# Band gaps in a set of crystals that contain titanium

To get a feel for how such data can be read, we start from a table of 11 crystals that contain titanium. Their band gaps were calculated with revTPSS in VASP. Before these calculations, the crystal structures had already been relaxed with a different method, LDA. The mean atomic mass in the table is not a result of the calculations. It follows directly from the chemical formula.

\begin{tabular}{lrrr}
\hline
crystal & structure & mean atomic mass (u) & band gap (eV) \\
\hline
Hf3TiO8 & Pmm2 & 59 & 2.881 \\
ZrTiPb2O6 & I4mm & 65 & 2.217 \\
TiW & Cmmm & 116 & 0.000 \\
HfTiSi2 & Pmc2\_1 & 71 & 0.000 \\
ZrTiGe2 & Amm2 & 71 & 0.000 \\
TiRe & Cmmm & 117 & 0.000 \\
HfTiPb2O6 & P4/mmm & 74 & 1.668 \\
TiMo & Cmmm & 72 & 0.000 \\
ZrTiPb2O6 & P4/mmm & 65 & 1.677 \\
Cs2TiI5Br & I4mm & 114 & 0.775 \\
HfTiO4 & Pmc2\_1 & 48 & 3.018 \\
\hline
\end{tabular}

There is a clear inverse trend between the band gap and the mean atomic mass. On the whole, the crystals with a larger band gap show a lower mean atomic mass. An exception can be found in Cs2TiI5Br and HfTiSi2. With 0.775 eV, Cs2TiI5Br has a larger band gap than HfTiSi2 with 0.000 eV, yet its mean atomic mass (114 u) is higher than the mean atomic mass of HfTiSi2 (71 u). Likewise, HfTiPb2O6 and ZrTiGe2 do not follow the pattern. With 1.668 eV, HfTiPb2O6 has the larger band gap, compared with 0.000 eV for ZrTiGe2, and yet the mean atomic mass of HfTiPb2O6, which is 74 u, is higher than that of ZrTiGe2, which is 71 u. The mean band gap is 2.292 eV for the 5 crystals that contain oxygen and 0.129 eV for the crystals that remain.